## Volume per atom, minimum direct gap and effective electron mass of crystals of space group I4/mmm

Volume per atom, minimum direct gap and effective electron mass were calculated for 9 crystals of space group I4/mmm with PBEsol in VASP and are collected below. Caveat: some of these crystals exist only on paper, and calculations of this kind do not show which of them can be made.

```json
[
  {"crystal": "Li2PdH4", "volume per atom (Å³)": 9.03, "minimum direct gap (eV)": 1.990, "electron mass (mₑ)": 0.3},
  {"crystal": "Ba3Sc2O5F2", "volume per atom (Å³)": 15.61, "minimum direct gap (eV)": 4.138, "electron mass (mₑ)": 0.7},
  {"crystal": "Na2Li2I2O", "volume per atom (Å³)": 21.65, "minimum direct gap (eV)": 3.185, "electron mass (mₑ)": 0.3},
  {"crystal": "Cs2SiCl2F4", "volume per atom (Å³)": 22.40, "minimum direct gap (eV)": 5.435, "electron mass (mₑ)": 0.5},
  {"crystal": "RbAgO", "volume per atom (Å³)": 23.84, "minimum direct gap (eV)": 1.489, "electron mass (mₑ)": 0.5},
  {"crystal": "SrS2", "volume per atom (Å³)": 25.35, "minimum direct gap (eV)": 1.594, "electron mass (mₑ)": 0.5},
  {"crystal": "Ba3Sc2S6", "volume per atom (Å³)": 26.94, "minimum direct gap (eV)": 0.957, "electron mass (mₑ)": 0.9},
  {"crystal": "Cs2AgAuCl6", "volume per atom (Å³)": 28.43, "minimum direct gap (eV)": 0.570, "electron mass (mₑ)": 0.3},
  {"crystal": "Ba3Y2S6", "volume per atom (Å³)": 29.50, "minimum direct gap (eV)": 1.542, "electron mass (mₑ)": 1.0}
]
```

- Crystals with a larger minimum direct gap mostly have a smaller volume per atom.
- Exception: Cs2SiCl2F4 has the larger minimum direct gap (5.435 eV vs 1.990 eV for Li2PdH4), but its volume per atom is larger (22.40 Å³ vs 9.03 Å³).
- Another exception: the minimum direct gap of Ba3Y2S6 is larger than that of Ba3Sc2S6 (1.542 eV vs. 0.957 eV), yet the volume per atom of Ba3Y2S6 is larger (29.50 Å³ vs. 26.94 Å³).
- 3 crystals contain sulfur. Their mean volume per atom is 27.26 Å³, against 20.16 Å³ for the rest.